VASP 6.6.1 calculations at the PBEsol level gave the density of states near the Fermi level, minimum optical phonon frequency and lattice parameter a of 7 crystals with the Heusler structure that contain tin shown in the table.

| crystal | DOS within 0.2 eV of the Fermi level (states/eV per atom) | min. optical phonon at Γ (cm⁻¹) | a (Å) |
|---|---|---|---|
| Ni2AuSn | 0.5 | 135 | 6.1047 |
| Li2CdSn | 0.3 | 82 | 6.6143 |
| CdAg2Sn | 0.3 | 73 | 6.8083 |
| NiAg2Sn | 0.5 | 107 | 6.3905 |
| ScPt2Sn | 0.5 | 40 | 6.5334 |
| TiNi2Sn | 0.7 | 117 | 6.0383 |
| YPt2Sn | 0.5 | 42 | 6.7281 |

For most crystals in the table, a higher minimum optical phonon frequency corresponds to a smaller lattice parameter a. One exception is CdAg2Sn. Its minimum optical phonon frequency is higher than that of ScPt2Sn (73 cm⁻¹ against 40 cm⁻¹), but its lattice parameter a, 6.8083 Å, is larger than that of ScPt2Sn, 6.5334 Å. Ni2AuSn has the highest minimum optical phonon frequency (135 cm⁻¹) and ScPt2Sn the lowest (40 cm⁻¹).